In the table I have put together the Poisson's ratio and Debye temperature of 13 crystals of space group I4/mmm. I calculated every value myself in MACE at the MACE-MPA-0 level.

```
crystal        Poisson's ratio  elastic Debye temperature (K)
Pb4TeSe2S                 0.29                          172.2
Lu5YAl2N2                 0.18                          358.2
Ba2HfTe4                  0.31                          169.6
CaGe2                     0.39                          202.7
Zr4NbN5                   0.31                          572.0
Cr4FeRu3N2                0.27                          560.4
Li2MnCl4                  0.25                          355.1
SrCaSb                    0.22                          243.0
BaCaPd4As4                0.28                          223.8
Na5Au3O4                  0.26                          283.3
ZrTa2N3                   0.36                          448.9
Ba4HfTi2SnO12             0.25                          510.3
FePd3                     0.33                          340.0
```

Comparing the Poisson's ratio with the Debye temperature, I did not see a consistent pattern in these crystals. The Poisson's ratio ranges from 0.18 for Lu5YAl2N2 to 0.39 for CaGe2.